# Crystals that contain vanadium: density of states near the Fermi level and net spin moment per atom

Calculated values of density of states near the Fermi level and net spin moment per atom are tabulated for 7 crystals that contain vanadium. The method is PBEsol and the program CP2K 2026.2.

```
crystal,structure,DOS within 0.2 eV of the Fermi level (states/eV per atom),net moment per atom (μB)
Ba2VPN4,P4mm,0.24,0.10
Mg4VN4,P-43m,0.32,0.11
VZn4N4,P-43m,0.35,0.11
VAlAsN,P3m1,0.50,0.53
VCu2BrN2,P-6m2,0.63,0.14
HfVSe4,Cmmm,0.64,0.19
VF2,fluorite,0.64,1.00
```

- At 1.00 μB, the net spin moment per atom of VF2 is the largest in the table. That of Ba2VPN4, 0.10 μB, is the smallest.
- There is a general tendency for the net spin moment per atom to increase with the density of states near the Fermi level.
- VCu2BrN2 and VAlAsN go against this: VCu2BrN2 has the higher density of states near the Fermi level (0.63 states/eV per atom against 0.50 states/eV per atom), yet its net spin moment per atom is smaller (0.14 μB against 0.53 μB).
- Compare VCu2BrN2 and VF2: the density of states near the Fermi level is 0.63 states/eV per atom and 0.64 states/eV per atom, practically the same, but the net spin moment per atom is 0.14 μB and 1.00 μB.